The table lists the mean nearest-neighbour distance, longitudinal speed of sound and density of 11 crystals that contain carbon, calculated with SevenNet-l3i5 in SevenNet.

```
crystal     structure  mean nearest-neighbour distance (Å)  longitudinal speed of sound (km/s)  density (g/cm³)
Ti2Ta5SiC6        R3m                                 2.23                                5.96           11.070
AlInFe6C2       Fm-3m                                 2.06                                6.62            7.531
HfTiNb2C4        C2/m                                 2.22                                7.57            8.361
Ti2WMoC4         C2/m                                 2.17                                7.40            8.532
TaNbCrC3         I4mm                                 2.12                                7.37            9.365
Ti2NbAs2C        P3m1                                 2.39                                5.83            6.443
Si3GeSn2C4        R3m                                 2.01                                6.80            5.015
Al4CSN2         I-42m                                 1.98                                9.17            2.937
NbSi2C3          Imm2                                 1.93                                7.80            4.429
Hf8Al4CN3       P-3m1                                 2.42                                4.74           10.125
SrNb2C2          P2/m                                 2.26                                4.78            5.507
```

For Al4CSN2 the longitudinal speed of sound is 9.17 km/s, the highest longitudinal speed of sound listed. For Hf8Al4CN3 it is 4.74 km/s, the lowest longitudinal speed of sound listed. A larger mean nearest-neighbour distance mostly goes with a lower longitudinal speed of sound in this table. HfTiNb2C4 runs against this: its mean nearest-neighbour distance is larger than that of AlInFe6C2 (2.22 Å against 2.06 Å), yet its longitudinal speed of sound is higher (7.57 km/s against 6.62 km/s).